This table holds 16 crystals of four elements. Its columns give the density, formation energy and volume per atom. All values came from PBE+D3(BJ) calculations in VASP.

| crystal | density (g/cm³) | formation energy (eV/atom) | volume per atom (Å³) |
|---|---|---|---|
| ZrHfN2Cl2 (R3m) | 6.00 | -1.970 | 17.01 |
| Hf2TiSe2S4 (P-3m1) | 6.00 | -1.450 | 21.26 |
| Zr2TiMoSe8 (P2/m) | 6.09 | -1.012 | 21.76 |
| TaNbSe2S2 (Cm) | 6.90 | -0.999 | 19.90 |
| VWMo2S8 (P-6m2) | 5.53 | -0.988 | 17.10 |
| Zr2Sn2Se7S (Cm) | 5.59 | -0.827 | 24.89 |
| Nb3SnSe2S6 (Pm) | 5.06 | -0.809 | 20.45 |
| LiInNCl (R3m) | 4.61 | -0.724 | 15.41 |
| NbSnSeS3 (Pm) | 4.87 | -0.700 | 21.98 |
| Ti2Sn2Te3S5 (Pm) | 5.11 | -0.689 | 23.74 |
| TiSn3Se4S4 (P3m1) | 5.10 | -0.615 | 23.00 |
| NbWSn2S8 (Pmm2) | 5.17 | -0.508 | 20.64 |
| Pt2TeSeS2 (Pm) | 9.45 | -0.302 | 19.35 |
| In3Sb3Te5Se4 (Cm) | 6.44 | -0.259 | 28.60 |
| Bi4Sb4Te11Se (Pm) | 7.26 | -0.184 | 32.08 |
| GaIn2SbAs2 (I-4m2) | 5.52 | -0.121 | 28.61 |

The highest density belonged to Pt2TeSeS2. It came to 9.45 g/cm³. The lowest belonged to LiInNCl, at 4.61 g/cm³. No clear pattern connected density with volume per atom among these crystals. We used one relation. Density equals mean atomic mass over volume per atom. Mass was in u, volume in Å³. Multiplying by 1.6605 converted the result to g/cm³. The mean density was 7.06 g/cm³ for the 4 crystals that contain tellurium. It was 5.54 g/cm³ for all other crystals.